## The net spin moments per atom of crystals that contain nickel from calculation

I calculated the net spin moments per atom of 15 crystals that contain nickel with r2SCAN, using VASP, and collect the results in the table below. The structures used here had been relaxed with PBE+U in advance. The mean atomic mass follows from the formula and does not depend on the calculations.

| crystal | structure | mean atomic mass (u) | net moment per atom (μB) |
|---|---|---|---|
| VNi4GeO8 | Imm2 | 34.7 | 0.07 |
| KFeNiF5 | Imma | 31.1 | 0.36 |
| NaNiGeO4 | P2_12_12_1 | 31.2 | 0.00 |
| MgNi3Si2O8 | P-3m1 | 27.5 | 0.00 |
| Na2V2NiO7 | P1 | 26.5 | 0.17 |
| Ni3Sb4O6F6 | I-43m | 46.0 | 0.10 |
| Li3Cr3NiO8 | R-3m | 24.2 | 0.60 |
| Ni2Te2O9 | Fdd2 | 39.7 | 0.15 |
| NaVNiF6 | P4_2nm | 27.4 | 0.00 |
| ZnNi4O7 | C2/c | 34.3 | 0.00 |
| Ni2P3O10 | P2_1/m | 24.7 | 0.00 |
| Ba4NiRe2O12 | R3m | 61.7 | 0.10 |
| NaLiNi2O4 | Imma | 26.4 | 0.25 |
| CrFe4NiO8 | Imm2 | 33.0 | 1.00 |
| ScVNi2O6 | P2_1/m | 30.9 | 0.40 |

Across this set, the mean atomic mass does not follow the net spin moment per atom in any clear way. Whether all of these crystals can be prepared is not addressed by calculations of this type, and several of them have so far been proposed only on paper.